### Band gap and Poisson's ratio across crystals of space group C2/m

The table below lists the band gap and Poisson's ratio of 11 crystals of space group C2/m, all calculated with LDA in the unnamed code.

```
crystal      band gap (eV)  Poisson's ratio
CrAuO2                0.29           0.3664
Ca2HfSnO6             4.14           0.2865
GeSn3Se2S6            0.16           0.2437
TiTaAl2               0.00           0.2890
V2Mn2O7               0.00           0.3492
Ga3InCu4O8            0.91           0.3496
V2Cd2O7               2.35           0.3728
HfSnPb2O6             2.26           0.3120
Cu3Au4PdSn4           0.00           0.3717
LaScO3                3.09           0.3638
HfCd2SnO6             1.98           0.3641
```

In this set, knowing the Poisson's ratio doesn't tell you much about the band gap. The Poisson's ratio ranges from 0.2437 for GeSn3Se2S6 up to 0.3728 for V2Cd2O7.

Averaged over the 8 crystals that contain oxygen, the Poisson's ratio is 0.3456, compared with 0.3015 for the others. Compare Ca2HfSnO6 (Poisson's ratio 0.2865, band gap 4.14 eV) with TiTaAl2 (Poisson's ratio 0.2890, band gap 0.00 eV): close in the first, clearly apart in the second. As a rule, measured band gaps are larger than those calculated with LDA.